### Table of elastic constant C44, elastic constant C11, entropy at 298 K and longitudinal speed of sound for crystals of two elements

This table collects calculated elastic constant C44, elastic constant C11, entropy at 298 K and longitudinal speed of sound for 12 crystals of two elements. The method throughout is PET-OMAD-S, and the program is UPET 0.3.1.

| crystal | structure | C44 (GPa) | C11 (GPa) | entropy at 298 K (J/(K·mol of atoms)) | longitudinal speed of sound (km/s) |
|---|---|---|---|---|---|
| In2O3 | R-3c | 61.1 | 275.49 | 21.16 | 5.813 |
| GaRh | P2_13 | 53.0 | 257.11 | 34.26 | 4.917 |
| Ga3Pt2 | P-3m1 | 44.2 | 187.07 | 39.99 | 4.022 |
| RhBi | NiAs type | 66.8 | 164.07 | 42.64 | 3.817 |
| BaPt2 | cubic Laves | 50.4 | 162.03 | 44.94 | 3.490 |
| Si5Ge3 | P-4m2 | 59.3 | 150.23 | 24.49 | 6.335 |
| Cu2Sb | P4/nmm | 35.0 | 141.92 | 40.12 | 4.077 |
| PdTe2 | CdI2 type | 30.6 | 130.96 | 41.81 | 3.664 |
| NaAu2 | cubic Laves | 37.9 | 110.37 | 44.51 | 3.237 |
| CaSi2 | P4_332 | 20.9 | 73.64 | 27.34 | 5.711 |
| BaSe3 | P-42_1m | 26.9 | 56.95 | 43.73 | 3.334 |
| Bi4Te3 | R-3m | 31.2 | 51.81 | 53.16 | 2.546 |

- The highest entropy at 298 K in the table belongs to Bi4Te3 (53.16 J/(K·mol of atoms)). The lowest entropy at 298 K belongs to In2O3 (21.16 J/(K·mol of atoms)).
- Broadly, the entropy at 298 K moves against the longitudinal speed of sound: a higher longitudinal speed of sound mostly goes with a lower entropy at 298 K.
- RhBi and PdTe2 show an exception. The longitudinal speed of sound is higher for RhBi (3.817 km/s, against 3.664 km/s for PdTe2), yet the entropy at 298 K of RhBi is higher: 42.64 J/(K·mol of atoms) against 41.81 J/(K·mol of atoms).